Values of elastic constant C11, maximum zone-centre phonon frequency without LO shift, elastic constant C44 and effective electron mass in crystals of space group P6_3mc that contain sulfur

The elastic constant C11, maximum zone-centre phonon frequency without LO shift, elastic constant C44 and effective electron mass of 7 crystals of space group P6_3mc that contain sulfur are given in the table. All of them were obtained from calculations with PBE+D3(BJ) in VASP.

```
crystal  C11 (GPa)  max. phonon at Γ, no LO shift (cm⁻¹)  C44 (GPa)  electron mass (mₑ)
Al2SeS         102                                   479        8.7                0.49
In2SeS          68                                   270        8.8                0.11
Ga2SeS         100                                   335        9.6                0.16
GaInS2          88                                   323       10.0                0.16
SnS2           126                                   352       11.4                0.36
MoSeS          208                                   437       22.4                0.55
WSeS           227                                   416       23.1                0.47
```

Of the crystals in the table, Al2SeS has the highest maximum zone-centre phonon frequency without LO shift (479 cm⁻¹) and In2SeS the lowest maximum zone-centre phonon frequency without LO shift (270 cm⁻¹). There is a tendency for a higher maximum zone-centre phonon frequency without LO shift to go with a larger effective electron mass. It is a tendency, not a strict rule. The tendency does not hold for Al2SeS and MoSeS. Although Al2SeS has a higher maximum zone-centre phonon frequency without LO shift (479 cm⁻¹ against 437 cm⁻¹), its effective electron mass (0.49 mₑ) is smaller than that of MoSeS (0.55 mₑ). Take Al2SeS 479 cm⁻¹, Ga2SeS 335 cm⁻¹, In2SeS 270 cm⁻¹. Only one element is replaced each time, by the next one down the same group, and the maximum zone-centre phonon frequency without LO shift goes down at each step.